### Table of band gaps for crystals that contain arsenic

For 9 crystals that contain arsenic, the table gives the band gaps as calculated with revPBE+D3(BJ) in Quantum ESPRESSO. The crystal structures had been relaxed with PBEsol beforehand. Mean atomic masses are obtained from the formulas, independently of any calculation.

| crystal | structure | mean atomic mass (u) | band gap (eV) |
|---|---|---|---|
| Ga2InSbAs2 | Imm2 | 88 | 0.000 |
| Al4AsN3 | P-43m | 28 | 0.000 |
| Al2In2Sb3As | Cmm2 | 90 | 0.338 |
| Au6AsPS6 | R3 | 106 | 1.493 |
| Au3AsS3 | R3c | 109 | 1.300 |
| Al2GaAsP2 | P3m1 | 43 | 1.462 |
| In4Sb3As | P-43m | 112 | 0.000 |
| In6AsP5 | P3m1 | 77 | 0.414 |
| Al4Sb3As | P-43m | 69 | 0.841 |

Of the crystals in the table, 4 contain indium. Their mean band gap is 0.188 eV, against 1.019 eV for the remaining ones. Between the mean atomic mass and the band gap there is no clear relation in this data. With revPBE+D3(BJ), calculated band gaps are as a rule smaller than the measured values.